## Computed formation energy and minimum direct gap of selected crystals of space group C2/m

The 9 crystals of space group C2/m in the following table were each treated with PBE in the unnamed code, and the table shows the calculated formation energy and minimum direct gap.

| crystal | formation energy (eV/atom) | minimum direct gap (eV) |
|---|---|---|
| Ge2SnTe3 | -0.14 | 0.346 |
| Pb7SeS6 | -0.56 | 0.480 |
| Sb2As2Te3S3 | -0.08 | 0.582 |
| Y2AlN3 | -1.24 | 0.677 |
| Ga4GeS8 | -0.46 | 0.912 |
| Y2Sc3AlN6 | -1.58 | 1.097 |
| ZnGeO3 | -1.49 | 1.354 |
| HfSn3O8 | -2.05 | 1.698 |
| MgGeO3 | -2.11 | 2.784 |

Sb2As2Te3S3 has the highest formation energy in the table, at -0.08 eV/atom, whereas the lowest formation energy belongs to MgGeO3, at -2.11 eV/atom. As the formation energy becomes higher, the minimum direct gap mostly becomes smaller, with some exceptions. Compare Sb2As2Te3S3 with Ge2SnTe3: Sb2As2Te3S3 has the higher formation energy (-0.08 eV/atom against -0.14 eV/atom) but the larger minimum direct gap (0.582 eV against 0.346 eV). For the 3 crystals that contain oxygen, the mean formation energy comes to -1.88 eV/atom. For all other crystals it is -0.68 eV/atom.